# Crystals that contain titanium, volume per atom and density of states near the Fermi level

Below are 13 crystals that contain titanium with their volume per atom and density of states near the Fermi level. All values were calculated in the unnamed code at the r2SCAN+D3(BJ) level.

<table>
<tr><th>crystal</th><th>structure</th><th>volume per atom (Å³)</th><th>DOS within 0.2 eV of the Fermi level (states/eV per atom)</th></tr>
<tr><td>TiTaNb2N4</td><td>P3m1</td><td>10.245</td><td>0.3</td></tr>
<tr><td>HfTi3Si4</td><td>Pmmm</td><td>14.858</td><td>0.5</td></tr>
<tr><td>Ti2In</td><td>P6_3/mmc</td><td>18.026</td><td>1.2</td></tr>
<tr><td>TiPtSe3S</td><td>P3m1</td><td>21.275</td><td>0.2</td></tr>
<tr><td>HfTiC</td><td>R3m</td><td>14.505</td><td>0.6</td></tr>
<tr><td>TiAlRu2</td><td>P4/mmm</td><td>13.652</td><td>0.6</td></tr>
<tr><td>Y3Ti3Al2C2</td><td>P4mm</td><td>18.402</td><td>0.7</td></tr>
<tr><td>TiSi2</td><td>Fddd</td><td>13.687</td><td>0.3</td></tr>
<tr><td>TiReS4</td><td>P-6m2</td><td>18.331</td><td>0.5</td></tr>
<tr><td>TiTaSe4</td><td>P-6m2</td><td>21.808</td><td>0.5</td></tr>
<tr><td>Ti3NbSi4</td><td>Pmmm</td><td>14.441</td><td>0.5</td></tr>
<tr><td>Ti4Al5Ag</td><td>P4/mmm</td><td>15.780</td><td>0.6</td></tr>
<tr><td>TiAl5</td><td>R32</td><td>15.662</td><td>0.4</td></tr>
</table>

Range of volume per atom: from 10.245 Å³ for TiTaNb2N4 up to 21.808 Å³ for TiTaSe4. Between the density of states near the Fermi level and the volume per atom there is no clear connection in this set.